**Debye temperature and entropy at 298 K computed for crystals that contain selenium**

For 17 crystals that contain selenium, the table reports the Debye temperature and entropy at 298 K, computed at the PET-OMAD-S level in UPET 0.3.1.

| crystal | structure | elastic Debye temperature (K) | entropy at 298 K (J/(K·mol of atoms)) |
|---|---|---|---|
| ZnSe | zinc blende | 269.5 | 36 |
| CdSe | NiAs type | 158.0 | 46 |
| NaScSe2 | R-3m | 300.8 | 35 |
| Cd3SnSe4 | P4/mmm | 232.8 | 46 |
| MgZnSeS | R3m | 285.1 | 32 |
| ZnAlGaSe4 | I-4 | 267.5 | 35 |
| ZnBeSe2 | P-4m2 | 342.1 | 29 |
| Sr3CaSe4 | Pm-3m | 273.0 | 40 |
| TiSe | WC type | 479.5 | 27 |
| Be4SeS3 | P-43m | 602.1 | 17 |
| MgCdSe2 | R-3m | 289.4 | 40 |
| ZnBeTeSe | R3m | 294.6 | 31 |
| LaSe | rock salt | 188.9 | 43 |
| MgPbTeSe | R3m | 212.9 | 45 |
| Al2Se3 | R-3c | 352.7 | 30 |
| Be2SeS | P-4m2 | 535.0 | 19 |
| MgCdSe2 | P3m1 | 187.0 | 39 |

The Debye temperature ranges from 158.0 K for CdSe to 602.1 K for Be4SeS3. In general, a higher entropy at 298 K is accompanied by a lower Debye temperature, with some exceptions. One case that departs from this is MgCdSe2 (R-3m), whose entropy at 298 K of 40 J/(K·mol of atoms) exceeds the 35 J/(K·mol of atoms) of ZnAlGaSe4, while its Debye temperature of 289.4 K is higher than the 267.5 K of ZnAlGaSe4. For the 3 crystals that contain sulfur, the Debye temperature averages 474.1 K. The other crystals average 274.9 K.

Not every crystal listed here has necessarily been made, and calculations of this kind cannot establish whether it can be. Some are known only on paper.